Here are calculated values for 9 crystals of space group R3, covering elastic constant C13 and lattice parameter c, obtained with r2SCAN+rVV10 using the unnamed code.

| crystal | C13 (GPa) | c (Å) |
|---|---|---|
| Mo3Te5Se | 18.5 | 20.98 |
| Hf3Te5Se | 8.7 | 20.17 |
| SnSb2O6 | 10.4 | 14.50 |
| PbSb2O6 | 27.3 | 14.28 |
| YSc2AlO6 | 119.9 | 14.10 |
| MgZnSn2O6 | 97.2 | 14.03 |
| MgHf2ZnO6 | 96.4 | 14.03 |
| MgZnGe2O6 | 97.9 | 13.76 |
| YScAl2O6 | 118.4 | 13.52 |

There is a general tendency for the elastic constant C13 to be lower where the lattice parameter c is larger, with some exceptions. The trend breaks for YSc2AlO6 relative to MgZnGe2O6, where a larger lattice parameter c (14.10 Å rather than 13.76 Å) comes with an elastic constant C13 that is higher, namely 119.9 GPa rather than 97.9 GPa. PbSb2O6 and MgHf2ZnO6 are close in lattice parameter c (14.28 Å compared with 14.03 Å) while their elastic constant C13 values, 27.3 GPa and 96.4 GPa, are well apart. Whether all of these crystals can actually be made is not something these calculations can answer, and some have so far existed only on paper.